### Volume per atom, elastic constant C13 and elastic constant C33 for a set of crystals of space group R3m

Calculated values of the volume per atom, elastic constant C13 and elastic constant C33 follow for 13 crystals of space group R3m. The method is PET-MAD-S 1.6, and the program is UPET.

| crystal | volume per atom (Å³) | C13 (GPa) | C33 (GPa) |
|---|---|---|---|
| Zn5TeSe2S2 | 22.6 | 35.4 | 121 |
| Al2In2BAs5 | 23.2 | 37.6 | 152 |
| ZnSiAsP | 20.4 | 34.9 | 148 |
| Ga4InSb4As | 28.9 | 25.7 | 102 |
| AlIn4As5 | 27.3 | 33.3 | 111 |
| GaAlP2 | 20.4 | 37.6 | 165 |
| ZnHgTeS | 27.2 | 30.7 | 93 |
| GaAlN2 | 10.9 | 77.2 | 433 |
| Zr2Si3C5 | 12.8 | 95.1 | 347 |
| InBSbN | 17.4 | 35.4 | 204 |
| Au4PbP10 | 20.6 | 49.3 | 161 |
| GaAlAs2 | 22.9 | 31.7 | 136 |
| VGe2B | 13.9 | 84.4 | 131 |

In most cases, a crystal whose volume per atom is larger has a lower elastic constant C33. Au4PbP10 and VGe2B run against this tendency. Au4PbP10 has the larger volume per atom, 20.6 Å³ against 13.9 Å³, but its elastic constant C33, 161 GPa, is higher than the 131 GPa of VGe2B.

The same deviation also occurs for Al2In2BAs5 and Zn5TeSe2S2. With 23.2 Å³, Al2In2BAs5 has the larger volume per atom of the two (Zn5TeSe2S2: 22.6 Å³), yet its elastic constant C33 of 152 GPa is higher than the 121 GPa of Zn5TeSe2S2. The elastic constant C33 decreases at every step along GaAlN2 433 GPa, GaAlP2 165 GPa, GaAlAs2 136 GPa, where only one element changes down a group. The elastic constant C33 ranges from 93 GPa for ZnHgTeS to 433 GPa for GaAlN2.